Crystals of space group C2/m: bulk modulus and Young's modulus

SevenNet was used with SevenNet-0 to calculate the bulk modulus and Young's modulus of the 14 crystals of space group C2/m tabulated below.

```
crystal       bulk modulus (GPa)  Young's modulus (GPa)
Li3AlGa2S6                 51.74                   73.5
Cs3Mg3Br7Cl2               16.02                   18.7
TiMo2SnSe8                 35.56                   33.7
TaNbAl6                   127.76                   75.8
Ba3In2Sb4                  22.70                   20.5
TaVSi4                    182.76                  171.9
AlInCu2Sn2O8              127.55                   70.0
Co2PdPt                   183.80                  180.7
Sr4IrRuO8                 117.10                  108.1
Pb6S5O                     38.24                   45.1
Zr2Hf2NbN5                289.90                  257.5
AlGaIn2Cd2O8              141.37                  127.6
Ni3Sn2Sb2                  73.21                   37.8
Ca2LaRuO6                 118.98                   92.4
```

Crystals with a higher Young's modulus generally also have a higher bulk modulus, although the pattern is not without exceptions. One counter-example is Sr4IrRuO8, whose Young's modulus of 108.1 GPa is higher than the 75.8 GPa of TaNbAl6. Even so, its bulk modulus is lower, at 117.10 GPa compared with 127.76 GPa. The values of Young's modulus span from 18.7 GPa (Cs3Mg3Br7Cl2) up to 257.5 GPa (Zr2Hf2NbN5).